The table summarizes PBE results from VASP 6.6.1 for the Poisson's ratio, longitudinal speed of sound and Young's modulus of 19 crystals that contain ruthenium.

| crystal | structure | Poisson's ratio | longitudinal speed of sound (km/s) | Young's modulus (GPa) |
|---|---|---|---|---|
| NbAlRu2 | Heusler | 0.281 | 6.6 | 304.76 |
| PtRuSiGe | P2_1 | 0.369 | 4.8 | 148.60 |
| RuMoSi | half-Heusler | 0.340 | 6.4 | 203.20 |
| RuGe | CsCl type | 0.354 | 5.4 | 185.61 |
| NiPtRu2 | P4mm | 0.273 | 5.6 | 350.04 |
| RuAsP | Pmn2_1 | 0.211 | 6.7 | 290.67 |
| Al3Rh2Ru | P-3m1 | 0.256 | 6.7 | 294.71 |
| VRuSi2 | P4/mmm | 0.356 | 6.6 | 178.52 |
| Co3Ru | Cu3Au type | 0.261 | 6.0 | 301.10 |
| VRuSi | half-Heusler | 0.407 | 6.0 | 102.24 |
| IrRu | P4/mmm | 0.224 | 6.1 | 551.83 |
| RuPbO3 | cubic perovskite | 0.334 | 5.1 | 162.15 |
| ZrPtRuSi2 | I-4m2 | 0.293 | 5.8 | 239.85 |
| La2AlRuO6 | P4/mmm | 0.330 | 6.4 | 196.80 |
| CaRuO3 | cubic perovskite | 0.322 | 7.0 | 175.84 |
| ScAl2Ru3 | P-3m1 | 0.311 | 6.1 | 203.05 |
| TaAlRu2 | Heusler | 0.268 | 6.0 | 338.07 |
| TaRu3 | Cu3Au type | 0.298 | 5.8 | 338.69 |
| RuSe2 | Pa-3 | 0.226 | 5.8 | 230.08 |

- There is a general trend for the Young's modulus to be lower where the Poisson's ratio is higher.
- Not every crystal follows this pattern. Compare TaRu3 and RuSe2, whose Poisson's ratio values are 0.298 and 0.226, respectively. Although the Poisson's ratio of TaRu3 is higher, its Young's modulus (338.69 GPa) is higher than that of RuSe2 (230.08 GPa).
- Although IrRu and RuSe2 are almost identical in Poisson's ratio (0.224 versus 0.226), they differ noticeably in Young's modulus (551.83 GPa versus 230.08 GPa).